### Computed density and volume per atom for crystals of space group Pa-3

In a series of VASP 6.6.1 calculations with PBEsol, the density and volume per atom were determined for 11 crystals of space group Pa-3, and the table summarizes the outcome. No calculation was needed for the mean atomic mass, which is obtained directly from the chemical formula.

| crystal | density (g/cm³) | mean atomic mass (u) | volume per atom (Å³) |
|---|---|---|---|
| MgO2 | 3.3 | 19 | 9.41 |
| FeS2 | 5.3 | 40 | 12.60 |
| ZnO2 | 5.6 | 32 | 9.66 |
| MgF2 | 3.4 | 21 | 10.03 |
| CdO2 | 6.4 | 48 | 12.49 |
| ZnS2 | 4.2 | 43 | 17.04 |
| SnO2 | 7.5 | 50 | 11.16 |
| HgSe2 | 7.9 | 120 | 25.21 |
| IrO2 | 12.8 | 75 | 9.66 |
| RuS2 | 6.3 | 55 | 14.47 |
| PtAs2 | 10.7 | 115 | 17.85 |

The volume per atom of HgSe2, 25.21 Å³, is the largest in the set, whereas that of MgO2, 9.41 Å³, is the smallest. On the whole, the volume per atom is larger where the mean atomic mass is higher, even if not every pair of crystals follows this pattern. Not all crystals follow the trend, as IrO2 and FeS2 show. The mean atomic mass is higher for IrO2 (75 u versus 40 u), but the volume per atom of IrO2, 9.66 Å³, is smaller than that of FeS2, 12.60 Å³. For the 5 crystals that contain oxygen, the mean volume per atom is 10.48 Å³, and for all other crystals in the table it is 16.20 Å³.